For 6 crystals of space group P2_1/m, the density and volume per atom listed here come from calculations with r2SCAN, carried out in VASP 6.6.1. The mean atomic mass shown alongside follows from the formula alone and is not a calculated result.

| crystal | density (g/cm³) | volume per atom (Å³) | mean atomic mass (u) |
|---|---|---|---|
| Bi | 10.11 | 34.3 | 208.98 |
| TiNi | 6.53 | 13.6 | 53.28 |
| Na | 1.01 | 37.8 | 22.99 |
| MoTe2 | 7.08 | 27.5 | 117.05 |
| Mg | 1.80 | 22.4 | 24.30 |
| Ga | 6.37 | 18.2 | 69.72 |

Na has the lowest density in the table (1.01 g/cm³), and Bi the highest (10.11 g/cm³). As a rule, crystals with a higher density here also have a higher mean atomic mass, though the pattern is not without exceptions. The comparison between TiNi and Ga breaks the pattern. The density is 6.53 g/cm³ for TiNi and 6.37 g/cm³ for Ga, but the mean atomic mass of TiNi, 53.28 u, is lower than the 69.72 u found for Ga.